This table gives calculated density of states near the Fermi level and maximum atomic spin moment for 6 films that contain cobalt. The calculations used RPBE and were run in VASP. Before the calculations, each structure was relaxed with PBE.

```
crystal        crystal structure    film  DOS within 0.2 eV of the Fermi level (states/eV per atom)  max. spin moment of an atom (μB)
CoRh(11-20)              WC type   8.0 Å                                                        1.3                               2.1
Co2PdPt(110)                Pmmm   8.7 Å                                                        1.3                               2.0
Co2Rh(10-10)           CdI2 type  11.3 Å                                                        1.3                               2.0
CoAg(11-20)              WC type   6.8 Å                                                        1.0                               1.9
CoCu2(001)                I4/mmm  11.2 Å                                                        0.9                               1.7
SrCo2As2(101)             I4/mmm   7.5 Å                                                        0.6                               0.0
```

Ordering the crystals by rising maximum atomic spin moment puts them roughly in order of rising density of states near the Fermi level too. By maximum atomic spin moment, CoRh(11-20) comes out on top with 2.1 μB and SrCo2As2(101) at the bottom with 0.0 μB.